### Mean nearest-neighbour distance, formation energy and band gap across crystals that contain iodine

Using VASP 6.6.1 with PBEsol, the mean nearest-neighbour distance, formation energy and band gap were calculated for 15 crystals that contain iodine, and the results are collected below.

| crystal | mean nearest-neighbour distance (Å) | formation energy (eV/atom) | band gap (eV) |
|---|---|---|---|
| K10IN3 (P-6m2) | 2.887 | 0.170 | 0.000 |
| RbAu3IN (P3m1) | 2.398 | 0.109 | 0.000 |
| Au2S3I (R-3m) | 2.526 | 0.026 | 0.000 |
| FeAsI (Pmn2_1) | 2.406 | −0.128 | 0.260 |
| Cu3IBr2 (I4/mmm) | 2.600 | −0.150 | 0.000 |
| Ag2AuI3 (Cmcm) | 2.824 | −0.226 | 0.181 |
| CrFeI4 (Cmmm) | 2.744 | −0.315 | 0.000 |
| La3In4I (I4/mcm) | 3.040 | −0.809 | 0.000 |
| Li3Ag3I5Br (P3m1) | 2.940 | −0.847 | 1.378 |
| PbICl (half-Heusler) | 3.203 | −0.911 | 2.334 |
| K2SnI4BrCl (I4mm) | 2.958 | −1.142 | 0.258 |
| Na6CdI8 (Fm-3m) | 3.100 | −1.280 | 2.549 |
| Rb2CdI2Cl2 (I4/mmm) | 2.948 | −1.472 | 2.332 |
| K3LiI4 (Pm-3m) | 3.411 | −1.493 | 3.408 |
| Na3I2Cl (C2/c) | 2.967 | −1.527 | 3.568 |

A larger mean nearest-neighbour distance is, for the most part, accompanied by a lower formation energy. The tendency does not hold for K10IN3 and FeAsI. Although K10IN3 has a larger mean nearest-neighbour distance (2.887 Å, against 2.406 Å for FeAsI), its formation energy of 0.170 eV/atom is higher than the −0.128 eV/atom of FeAsI.

Measured band gaps are usually larger than those calculated with PBEsol. These results do not indicate whether each crystal can actually be prepared. Some of the crystals exist only in calculations.